For 10 crystals of space group P6_3/mmc, we calculated the band gaps with HSE06, using VASP 6.6.1. The results are given below. Structural relaxation had been carried out with PBEsol before the present calculations. The column of mean atomic mass is determined by the formula, not by the calculations.

| crystal | mean atomic mass (u) | band gap (eV) |
|---|---|---|
| Na3N | 21 | 0.2 |
| KLiS2 | 28 | 2.0 |
| Na3As | 36 | 0.8 |
| YCuO2 | 46 | 4.0 |
| KLiSe2 | 51 | 1.2 |
| Cu3P | 55 | 0.0 |
| SrHfO3 | 63 | 5.3 |
| KLiTe2 | 75 | 0.8 |
| YAuO2 | 79 | 3.7 |
| Pb3BPO3 | 89 | 0.0 |

Across these crystals, the band gap does not follow the mean atomic mass in any clear way. The mean band gap is 3.2 eV among the 4 crystals that contain oxygen and 0.8 eV among the rest.